**Crystals that contain sulfur: effective electron mass and effective hole mass**

Below are the effective electron mass and effective hole mass of 11 crystals that contain sulfur. All values were calculated with LDA (VWN) using FLEUR. All geometries come from an earlier relaxation with r2SCAN+D3(BJ).

| crystal | structure | electron mass (mₑ) | hole mass (mₑ) |
|---|---|---|---|
| Bi2TeS2 | R-3m | 0.160 | 0.967 |
| PtSnS4 | C2/m | 0.418 | 0.506 |
| WS2 | P6_3/mmc | 0.522 | 0.675 |
| Zr2HfSe3S3 | P3m1 | 0.538 | 0.275 |
| HfPtS4 | P3m1 | 0.540 | 1.143 |
| HfS2 | CdI2 type | 0.553 | 0.720 |
| WMoSe2S2 | Cm | 0.570 | 0.871 |
| ZrS2 | CdI2 type | 0.586 | 0.732 |
| ZrHfS4 | P3m1 | 0.670 | 0.754 |
| Zr2PtS6 | P-31m | 0.963 | 1.020 |
| HfTiS4 | P3m1 | 0.980 | 0.619 |

As far as this table goes, the effective hole mass and the effective electron mass look unrelated. The effective hole mass is largest for HfPtS4 and smallest for Zr2HfSe3S3, with values of 1.143 mₑ and 0.275 mₑ.